The table lists minimum direct gap, electron affinity and surface energy for 7 films with (11-20) faces, calculated with LDA in Quantum ESPRESSO.

\begin{tabular}{lrrrrr}
\hline
crystal & crystal structure & film & minimum direct gap (eV) & electron affinity (eV) & surface energy (J/m²) \\
\hline
MgZn2O3(11-20) & P3m1 & 4.8 Å & 1.95 & 3.99 & 1.4 \\
Al3In2As3P2(11-20) & R3m & 6.1 Å & 0.45 & 5.12 & 0.9 \\
Al3GaAsP3(11-20) & R3m & 7.8 Å & 1.47 & 4.56 & 1.0 \\
InSb(11-20) & wurtzite & 11.4 Å & 0.79 & 4.11 & 0.5 \\
AlGa2P3(11-20) & P3m1 & 5.7 Å & 0.53 & 5.36 & 1.1 \\
K2ICl(11-20) & R-3m & 4.5 Å & 3.90 & 1.87 & 0.2 \\
RbLiO(11-20) & P6\_3/mmc & 5.1 Å & 1.32 & 1.77 & 0.5 \\
\hline
\end{tabular}

In most pairs, the crystal with the larger electron affinity has the smaller minimum direct gap. MgZn2O3(11-20) and RbLiO(11-20) go against this. The electron affinity is 3.99 eV for MgZn2O3(11-20) and 1.77 eV for RbLiO(11-20), while the minimum direct gap is 1.95 eV for MgZn2O3(11-20) and 1.32 eV for RbLiO(11-20), so MgZn2O3(11-20) has the larger minimum direct gap despite its larger electron affinity. For the 3 crystals that contain phosphorus, the mean minimum direct gap is 0.82 eV. For all other crystals it is 1.99 eV. Of all entries, K2ICl(11-20) has the largest minimum direct gap (3.90 eV) and Al3In2As3P2(11-20) the smallest minimum direct gap (0.45 eV).